Results for films with (11-20) faces that contain selenium: ionisation energy and minimum direct gap

The table lists the ionisation energy and minimum direct gap of 8 films with (11-20) faces that contain selenium, calculated with WC in GPAW. Structure relaxation had been done earlier with PBEsol.

| crystal | crystal structure | film | ionisation energy (eV) | minimum direct gap (eV) |
|---|---|---|---|---|
| Hg2SeS(11-20) | P3m1 | 8.5 Å | 5.572 | 0.9 |
| Ge3TeSeS(11-20) | P3m1 | 4.0 Å | 4.769 | 1.1 |
| Pb2SeS(11-20) | R-3m | 8.5 Å | 4.670 | 1.2 |
| MgCdSe2(11-20) | R3m | 8.5 Å | 6.020 | 2.0 |
| MgCdSeS(11-20) | P3m1 | 16.7 Å | 6.186 | 2.0 |
| MgZnSe2(11-20) | R3m | 8.2 Å | 6.013 | 2.3 |
| ZnSe(11-20) | wurtzite | 6.0 Å | 5.937 | 2.4 |
| Y6Sc3Al3Se4O14(11-20) | – | 8 Å, Se at the surface | 6.739 | 2.5 |

Where the minimum direct gap was larger, the ionisation energy was usually higher too. An exception appeared between ZnSe(11-20) and MgCdSeS(11-20). The minimum direct gap was 2.4 eV for ZnSe(11-20) and 2.0 eV for MgCdSeS(11-20), but the ionisation energy was 5.937 eV and 6.186 eV, so the ionisation energy of ZnSe(11-20) was lower. The mean ionisation energy was 5.299 eV for the 4 crystals that contain sulfur and 6.177 eV for all other entries.